# Calculated minimum direct gaps of crystals that contain tellurium

Calculated values of the minimum direct gaps are reported for 9 crystals that contain tellurium. VASP 6.6.1 was used throughout, with r2SCAN as the method. The atomic positions and cell parameters had been optimized with rev-vdW-DF2 before these calculations were performed. The values of the mean atomic mass follow from the formula of each crystal and are not computed quantities.

```
crystal            mean atomic mass (u)  minimum direct gap (eV)
WTeS (P6_3mc)                       114                    1.639
Sc4PbTe7 (P-3m1)                    107                    1.131
Mo2Te3S (Cm)                        101                    1.042
Mo4Te7S (Cm)                        109                    0.873
Sn2Pb2Te3Se (Pm)                    139                    0.685
Mo2Te3Se (P-6m2)                    109                    0.582
Ge3SnTe4 (Pm)                       106                    0.512
GeBi3SbTe7 (P3m1)                   143                    0.508
ScGe2SbTe5 (P3m1)                   106                    0.365
```

For the crystals in the table, the mean atomic mass gives no clear indication of the minimum direct gap. For the 3 crystals that contain sulfur, the minimum direct gap averages 1.185 eV, against 0.631 eV for all other entries. Although Sc4PbTe7 and ScGe2SbTe5 have nearly equal values of the mean atomic mass, 107 u and 106 u, the minimum direct gap is 1.131 eV for Sc4PbTe7 and 0.365 eV for ScGe2SbTe5.